# Calculated bulk modulus and density for crystals of space group C2

Here we look at 12 crystals of space group C2. Their bulk modulus and density were calculated with SevenNet-0 in SevenNet and are given in the table.

| crystal | bulk modulus (GPa) | density (g/cm³) |
|---|---|---|
| Mg10AlBi | 39 | 2.9 |
| Rb4Ni3Pd3S8 | 21 | 4.1 |
| LuScSi2O7 | 149 | 4.8 |
| CdSi2SnO7 | 143 | 4.9 |
| Sc2TaNbO8 | 133 | 6.0 |
| CdSi2PbO7 | 118 | 5.6 |
| CdSi2GeO7 | 154 | 4.7 |
| Al3BiO6 | 69 | 4.5 |
| SnC3O8 | 87 | 4.0 |
| LaLuSi2O7 | 127 | 5.3 |
| Al2CdTe2Se2 | 27 | 4.6 |
| CoCu | 164 | 8.9 |

The bulk modulus spans from 21 GPa for Rb4Ni3Pd3S8 to 164 GPa for CoCu. On the whole, the bulk modulus goes up with the density: where the density is higher, the bulk modulus tends to be higher too. The tendency does not hold everywhere. Compare CdSi2PbO7 and CdSi2GeO7: the density is 5.6 g/cm³ for CdSi2PbO7 and 4.7 g/cm³ for CdSi2GeO7, while the bulk modulus is 118 GPa for CdSi2PbO7 and 154 GPa for CdSi2GeO7, so the bulk modulus of CdSi2PbO7 is lower. Replacing one element by heavier members of its group, CdSi2GeO7 154 GPa, CdSi2SnO7 143 GPa, CdSi2PbO7 118 GPa, lowers the bulk modulus each time. If we split the table, the 3 crystals that contain aluminium come to a mean bulk modulus of 45 GPa, compared with 122 GPa for the others.